**Computed density and volume per atom of crystals of space group Cm**

In this experiment 18 crystals of space group Cm were calculated with PET-MAD-S 1.6 in UPET, and their density and volume per atom are set out below. Only the mean atomic mass is not a computed value. It is given by the formula of each crystal.

| crystal | density (g/cm³) | mean atomic mass (u) | volume per atom (Å³) |
|---|---|---|---|
| Mg10Al3Cd | 2.42 | 31 | 21.4 |
| GaAl3As4 | 4.08 | 56 | 22.9 |
| SiGe4Sn3 | 5.15 | 84 | 27.2 |
| Cd2TeSe | 5.60 | 108 | 32.0 |
| Al2GaSb2As | 4.53 | 74 | 27.0 |
| TiCu4GeSe6 | 5.44 | 71 | 21.6 |
| AlGa6SbAs6 | 5.09 | 73 | 23.7 |
| Al3In2Sb2As3 | 4.68 | 78 | 27.6 |
| Al2In3SbAs4 | 4.97 | 82 | 27.4 |
| Al6SbAsP4 | 3.00 | 40 | 22.3 |
| Al7GaSb4As4 | 4.16 | 65 | 26.1 |
| Sc2AlGaS6 | 3.09 | 38 | 20.4 |
| RbKY2Cd2As4 | 5.04 | 83 | 27.2 |
| SnGeSiC | 5.25 | 58 | 18.3 |
| AlGaSbN | 5.25 | 58 | 18.4 |
| TaSi4Ge4C | 5.13 | 60 | 19.3 |
| SiSnPbC | 7.15 | 92 | 21.2 |
| Mg6Se5S | 3.08 | 48 | 25.7 |

The density ranges from 2.42 g/cm³ for Mg10Al3Cd to 7.15 g/cm³ for SiSnPbC. Sorting the table by mean atomic mass shows the density increasing for the most part. The tendency fails for Al3In2Sb2As3 relative to SnGeSiC: the mean atomic mass is higher for Al3In2Sb2As3 (78 u, as against 58 u), whereas the density is lower (4.68 g/cm³, as against 5.25 g/cm³). Although its atoms are heavier, Al3In2Sb2As3 is the less dense of the two because they take up more room, with a volume per atom of 27.6 Å³ against 18.3 Å³ for SnGeSiC. The same holds for Al2GaSb2As relative to AlGaSbN. Its mean atomic mass is higher (74 u against 58 u), while its density is lower (4.53 g/cm³ against 5.25 g/cm³). The volume per atom of Al2GaSb2As is 27.0 Å³, while that of AlGaSbN is 18.4 Å³. This difference outweighs the heavier atoms of Al2GaSb2As and makes it the less dense crystal. A mean density of 5.85 g/cm³ is found for the 3 crystals that contain tin, and of 4.37 g/cm³ for the rest.